Listed below are 10 crystals that contain oxygen together with their mean nearest-neighbour distance and formation energy, as obtained from calculations with SevenNet-l3i5 in SevenNet. Mean atomic masses are also listed. They follow from the formula of each crystal rather than from the calculations.

```
crystal,structure,mean nearest-neighbour distance (Å),mean atomic mass (u),formation energy (eV/atom)
SiO2,P4_32_12,1.6244,20.03,-2.79
ZrSiGe2O8,P2/m,1.8878,32.71,-2.14
Na2TeO4,Fddd,1.9882,33.94,-1.36
TiSiSn2O8,Immm,1.8914,36.78,-2.14
Ba2SrTi3O9,Cmmm,2.1603,43.32,-3.10
ZrHf2SnO8,I-42m,2.0434,57.91,-2.96
InAgSnO4,Pmc2_1,2.1214,57.91,-1.23
BaCaHf2O6,Pm,2.1782,63.04,-3.33
CsAg3O2,P-3m1,2.3481,81.42,-0.41
LiAu7O4,C2/m,1.9853,120.81,-0.24
```

The mean nearest-neighbour distance ranges from 1.6244 Å for SiO2 to 2.3481 Å for CsAg3O2. In general, the mean atomic mass is higher where the mean nearest-neighbour distance is larger. Against this tendency, Ba2SrTi3O9 has a larger mean nearest-neighbour distance than LiAu7O4 (2.1603 Å and 1.9853 Å) but a lower mean atomic mass (43.32 u and 120.81 u).